Crystals that contain zinc, effective hole mass and band gap

This table holds the calculated effective hole mass and band gap of 12 crystals that contain zinc. The calculations were done in VASP at the AM05 level. All calculations start from structures relaxed beforehand with PBEsol. The mean atomic mass in the table is not a calculated result. It follows directly from the formula.

```json
[
  {"crystal": "HfZnCdSnO6", "structure": "R3", "hole mass (mₑ)": 2.12, "band gap (eV)": 2.272, "mean atomic mass (u)": 57.1},
  {"crystal": "ScZnInO4", "structure": "R3m", "hole mass (mₑ)": 1.92, "band gap (eV)": 1.896, "mean atomic mass (u)": 41.3},
  {"crystal": "Mg2ZnGeO4", "structure": "P4mm", "hole mass (mₑ)": 1.48, "band gap (eV)": 0.700, "mean atomic mass (u)": 31.3},
  {"crystal": "Mg3Zn2O5", "structure": "R-3m", "hole mass (mₑ)": 1.18, "band gap (eV)": 2.422, "mean atomic mass (u)": 28.4},
  {"crystal": "MgZnSi2N4", "structure": "Pc", "hole mass (mₑ)": 1.14, "band gap (eV)": 3.583, "mean atomic mass (u)": 25.2},
  {"crystal": "ScZnAlO4", "structure": "R3m", "hole mass (mₑ)": 1.09, "band gap (eV)": 2.581, "mean atomic mass (u)": 28.8},
  {"crystal": "Mg2ZnCdO4", "structure": "P4mm", "hole mass (mₑ)": 0.67, "band gap (eV)": 0.678, "mean atomic mass (u)": 36.3},
  {"crystal": "Zn2Cd2TeSe2S", "structure": "P3", "hole mass (mₑ)": 0.26, "band gap (eV)": 0.953, "mean atomic mass (u)": 84.1},
  {"crystal": "Zn5Te3S2", "structure": "R3m", "hole mass (mₑ)": 0.22, "band gap (eV)": 0.380, "mean atomic mass (u)": 77.4},
  {"crystal": "MgZnCd4Te4Se2", "structure": "P3m1", "hole mass (mₑ)": 0.22, "band gap (eV)": 0.561, "mean atomic mass (u)": 100.6},
  {"crystal": "Zn3Te2Se", "structure": "C222_1", "hole mass (mₑ)": 0.20, "band gap (eV)": 1.244, "mean atomic mass (u)": 88.4},
  {"crystal": "Zn3Te2Se", "structure": "C222", "hole mass (mₑ)": 0.20, "band gap (eV)": 1.134, "mean atomic mass (u)": 88.4}
]
```

The 5 crystals that contain tellurium have a mean effective hole mass of 0.22 mₑ, while the others average 1.37 mₑ. On the whole, a larger effective hole mass tends to come with a lower mean atomic mass. This does not hold for HfZnCdSnO6 and MgZnSi2N4. The effective hole mass of HfZnCdSnO6 is larger (2.12 mₑ against 1.14 mₑ), but its mean atomic mass of 57.1 u is higher than the 25.2 u of MgZnSi2N4. Compare ScZnInO4 with ScZnAlO4 as well: with 1.92 mₑ against 1.09 mₑ, ScZnInO4 has the larger effective hole mass, but with 41.3 u against 28.8 u, its mean atomic mass is higher.